Computed values for crystals of space group P6_3/mmc: densities of states near the Fermi level

For 11 crystals of space group P6_3/mmc we have calculated the densities of states near the Fermi level with PBE, using CP2K 2026.2, and the results are collected in the following table. Before these calculations were made, the structures were relaxed with PBEsol, a different method. The mean atomic mass in the table is not a result of the calculations. It follows directly from the formula.

```
crystal	mean atomic mass (u)	DOS within 0.2 eV of the Fermi level (states/eV per atom)
HfC	95	0.1
ScP	38	0.1
HfP	105	0.2
Zr2InC	77	0.3
Pt2Si3	95	0.3
Au2Sn	171	0.3
NiHg3	165	0.6
Ni2Si	48	0.6
Ta3Sn	165	1.0
Nb3Sn	99	1.2
V3Sn	68	1.3
```

If one sorts the table by density of states near the Fermi level, the mean atomic mass shows no clear pattern along the list. Consider the series V3Sn 1.3 states/eV per atom, Nb3Sn 1.2 states/eV per atom, Ta3Sn 1.0 states/eV per atom. One element is replaced by the next one down its group, and each time the density of states near the Fermi level decreases.